Crystals of the Cu3Au type that contain copper: Debye temperature and lattice parameter a

Below are the Debye temperature and lattice parameter a of 11 crystals of the Cu3Au type that contain copper. None of these numbers are measured. They come from PBE calculations done in VASP.

```
crystal  elastic Debye temperature (K)  a (Å)
FeCu3                              261   3.65
InCu3                              275   3.87
Cu3Au                              277   3.78
CuPd3                              295   3.87
Li3Cu                              307   3.94
Cu3Ge                              314   3.73
Cu3Pd                              320   3.72
MnCu3                              349   3.71
CoCu3                              352   3.61
NiCu3                              353   3.60
Co3Cu                              449   3.55
```

The lattice parameter a and the Debye temperature broadly run in opposite directions here. A larger lattice parameter a usually means a lower Debye temperature, though not in every case. Li3Cu goes against this. Its lattice parameter a is larger than that of FeCu3 (3.94 Å against 3.65 Å), yet its Debye temperature is higher (307 K against 261 K). The largest lattice parameter a in the table belongs to Li3Cu (3.94 Å), and the smallest to Co3Cu (3.55 Å).